## Crystals of four elements compared by elastic constant C13, elastic constant C33 and minimum optical phonon frequency

None of the values below were measured. The elastic constant C13, elastic constant C33 and minimum optical phonon frequency of these 7 crystals of four elements were calculated with r2SCAN in the unnamed plane-wave code.

\begin{tabular}{lrrr}
\hline
crystal & C13 (GPa) & C33 (GPa) & min. optical phonon at Γ (cm⁻¹) \\
\hline
ZnCu2GeSe4 (I-42m) & 56 & 92.84 & 62.80 \\
Mg2SiSnN4 (I-4) & 134 & 200.11 & 235.50 \\
ZnBeTeSe (P3m1) & 29 & 139.53 & 62.84 \\
Na2TaNbO6 (P4/mmm) & 78 & 462.38 & -163.04 \\
Al3CuP2Se2 (P-4m2) & 63 & 113.22 & 64.77 \\
In3BAs2P2 (R3m) & 41 & 160.00 & 38.26 \\
TaNb2VC4 (I-4m2) & 137 & 670.82 & 163.36 \\
\hline
\end{tabular}

As a rule, elastic constant C13 and elastic constant C33 rise together in this table. The tendency has exceptions, among them ZnCu2GeSe4 and ZnBeTeSe. Although the elastic constant C13 of ZnCu2GeSe4 is higher, at 56 GPa against 29 GPa, its elastic constant C33 is lower: 92.84 GPa against 139.53 GPa. Among the 3 crystals that contain selenium, the mean elastic constant C13 is 49 GPa. For all the others it is 98 GPa. TaNb2VC4 tops the list for elastic constant C13 with 137 GPa, while ZnBeTeSe comes last with 29 GPa. Reading the table requires one convention: a negative phonon frequency represents an imaginary frequency. Such a frequency means this form of the structure is not stable.